## Volumes per atom of crystals of space group I4_1/amd

Here are calculated volumes per atom for 7 crystals of space group I4_1/amd. The calculations were done with LDA in VASP 6.6.1. Mean atomic masses are not from the calculations but from the formulas.

| crystal | volume per atom (Å³) | mean atomic mass (u) |
|---|---|---|
| HfSiO4 | 10.4 | 45.10 |
| HfO2 | 13.4 | 70.16 |
| Pd | 15.6 | 106.42 |
| Ge | 17.9 | 72.63 |
| Au | 18.2 | 196.97 |
| Sn | 26.2 | 118.71 |
| K | 75.2 | 39.10 |

I looked for a link between mean atomic mass and volume per atom here and did not find a clear one. The largest volume per atom in the table belongs to K (75.2 Å³), the smallest to HfSiO4 (10.4 Å³).